Films with (110) faces that contain silicon compared by work function, mean nearest-neighbour distance and density of states near the Fermi level

Below are work function, mean nearest-neighbour distance and density of states near the Fermi level of 7 films with (110) faces that contain silicon, calculated with PBEsol using VASP 6.6.1.

| crystal | crystal structure | film | work function (eV) | mean nearest-neighbour distance (Å) | DOS within 0.2 eV of the Fermi level (states/eV per atom) |
|---|---|---|---|---|---|
| NiIrSi2(110) | Pmm2 | 4.5 Å | 5.110 | 2.33 | 0.555 |
| Co3Mo2Si10(110) | – | 10 Å, Mo at the surface | 4.877 | 2.31 | 0.522 |
| NiSi(110) | Pmmn | 8.8 Å | 4.859 | 2.30 | 0.252 |
| NiPdSi2(110) | Pmm2 | 6.8 Å | 4.846 | 2.35 | 0.327 |
| Co3Cu2Si4(110) | – | 11 Å, Cu at the surface | 4.705 | 2.25 | 0.559 |
| WMoSi4(110) | P4/mmm | 4.5 Å | 4.479 | 2.52 | 0.698 |
| VRuSi(110) | half-Heusler | 6.0 Å | 4.303 | 2.39 | 1.323 |

A higher density of states near the Fermi level usually goes with a smaller work function. An exception: NiIrSi2(110) has a higher density of states near the Fermi level than NiSi(110) (0.555 states/eV per atom, 0.252 states/eV per atom), and still its work function is larger (5.110 eV, 4.859 eV). Split the table: the 3 crystals that contain nickel average 4.938 eV in work function, the others 4.591 eV.